Crystals that contain palladium: basal-plane product of resistivity and mean free path, electron–phonon coupling constant and volume per atom

The table below gives the basal-plane product of resistivity and mean free path, electron–phonon coupling constant and volume per atom of 13 crystals that contain palladium, as calculated with r2SCAN in the unnamed code. The values of mean atomic mass are taken from the formula of each crystal and were not calculated.

| crystal | basal-plane product of resistivity and mean free path (×10⁻¹⁶ Ω m²) | electron–phonon coupling λ | mean atomic mass (u) | volume per atom (Å³) |
|---|---|---|---|---|
| Cu2Pd (I4/mmm) | 10.77 | 0.10 | 77.84 | 12.6 |
| InCuPd2 (I4/mmm) | 14.18 | 0.15 | 97.80 | 15.2 |
| In3NiPd (P3m1) | 13.35 | 0.20 | 101.91 | 18.8 |
| CuPd3 (I4/mmm) | 6.98 | 0.41 | 95.70 | 14.2 |
| In2AuPd2 (P3m1) | 9.56 | 0.42 | 127.89 | 19.3 |
| InAu2Pd (I-4m2) | 9.65 | 0.44 | 153.79 | 17.5 |
| Y3Zn2Pd (P4/mmm) | 13.17 | 0.45 | 83.98 | 22.2 |
| PdPtTe4 (P-3m1) | 17.23 | 0.46 | 135.32 | 25.5 |
| AuPdSn2 (P-3m1) | 10.88 | 0.48 | 135.20 | 21.3 |
| PdTeSe (P3m1) | 15.14 | 0.48 | 104.33 | 22.5 |
| Ta3Pd2 (I4/mmm) | 7.88 | 0.50 | 151.14 | 16.7 |
| PdTe2 (CdI2 type) | 13.54 | 0.57 | 120.54 | 25.1 |
| PdTe (NiAs type) | 13.35 | 0.75 | 117.01 | 21.8 |

The volume per atom generally increases with the electron–phonon coupling constant. Where the electron–phonon coupling constant is larger, the volume per atom is for the most part larger too. An exception is found in Ta3Pd2 and Y3Zn2Pd. The electron–phonon coupling constant of Ta3Pd2 is larger (0.50 against 0.45), but its volume per atom, at 16.7 Å³, is smaller than that of Y3Zn2Pd, at 22.2 Å³. Taking separately the 3 crystals that contain copper, one obtains a mean electron–phonon coupling constant of 0.22. The remaining crystals give 0.47. At the upper end of the range in electron–phonon coupling constant stands PdTe, with 0.75. At the lower end stands Cu2Pd, with 0.10.